Each row gives the work function, mean nearest-neighbour distance and density of states near the Fermi level of one of 14 films that contain zirconium, as calculated with PBEsol in GPAW.

| crystal | crystal structure | film | work function (eV) | mean nearest-neighbour distance (Å) | DOS within 0.2 eV of the Fermi level (states/eV per atom) |
|---|---|---|---|---|---|
| Zr3Hf2B10(11-20) | – | 8 Å, Hf at the surface | 4.33 | 2.006 | 0.4 |
| ZrN(10-10) | – | 11 Å, N at the surface | 4.01 | 2.237 | 0.4 |
| ZrCuSiP(100) | P4/nmm | 3.6 Å | 4.62 | 2.370 | 0.4 |
| ZrRuP(010) | Pnma | 7.7 Å | 4.18 | 2.464 | 0.7 |
| ZrCuSiAs(100) | P4/nmm | 7.3 Å | 4.60 | 2.484 | 0.5 |
| ZrTiSi2(010) | P2_1/m | 5.5 Å | 3.94 | 2.488 | 0.5 |
| Zr2Ir(101) | I4/mcm | 8.5 Å | 3.79 | 2.647 | 1.1 |
| ZrGe(001) | rock salt | 10.8 Å | 4.39 | 2.666 | 0.2 |
| Zr2Si(101) | I4/mcm | 6.2 Å | 3.35 | 2.703 | 1.1 |
| ZrHfZn(110) | – | 9 Å, Zn at the surface | 4.18 | 2.809 | 1.1 |
| Zr2Al(11-20) | P6_3/mmc | 7.3 Å | 4.22 | 2.832 | 1.3 |
| ZrAg(100) | P4/nmm | 6.9 Å | 3.58 | 2.847 | 0.9 |
| LiZr(100) | P4/nmm | 6.0 Å | 3.13 | 2.946 | 1.2 |
| Zr9Al2Cd(111) | – | 8 Å, Al at the surface | 4.04 | 3.027 | 1.7 |

Crystals with a higher density of states near the Fermi level mostly have a larger mean nearest-neighbour distance as well. ZrRuP(010) and ZrGe(001) do not fit. The density of states near the Fermi level is higher for ZrRuP(010) (0.7 states/eV per atom against 0.2 states/eV per atom), while the mean nearest-neighbour distance of ZrRuP(010) is smaller (2.464 Å against 2.666 Å).